The table lists elastic constant C33, elastic constant C44 and volume per atom for 11 crystals that contain chlorine. I calculated all values with PET-OMAD-S in UPET.

| crystal | C33 (GPa) | C44 (GPa) | volume per atom (Å³) |
|---|---|---|---|
| CsGeCl3 (R3m) | 19.69 | 11 | 29.806 |
| Rb2PtCl4 (P4/mmm) | 21.92 | 8 | 31.645 |
| Na2InCl3 (P-3m1) | 44.07 | 16 | 24.736 |
| CsSn2PCl6 (P4/mmm) | 55.94 | 4 | 30.388 |
| Cs2SnPbBrCl5 (P4/mmm) | 56.70 | 5 | 35.215 |
| Cs2GeSnCl6 (P4/mmm) | 60.24 | 8 | 30.905 |
| BeCl2 (P3_121) | 65.44 | 19 | 20.552 |
| Mg2Ge2N3Cl3 (R3) | 82.63 | 13 | 15.069 |
| Mg2BrCl3 (P-6m2) | 134.61 | 15 | 26.424 |
| Ni2NCl (P-4m2) | 223.75 | 1 | 12.567 |
| LuH2Cl (P6/mmm) | 268.34 | 3 | 14.774 |

The volume per atom ranges from 12.567 Å³ for Ni2NCl to 35.215 Å³ for Cs2SnPbBrCl5. A higher elastic constant C33 tends to go with a smaller volume per atom, though not in every case. Cs2SnPbBrCl5 and CsGeCl3 go against this. Cs2SnPbBrCl5 has the higher elastic constant C33 (56.70 GPa against 19.69 GPa), yet its volume per atom is larger: 35.215 Å³ against 29.806 Å³. 4 crystals contain caesium. Their volume per atom averages 31.579 Å³, against 20.824 Å³ for the remaining ones.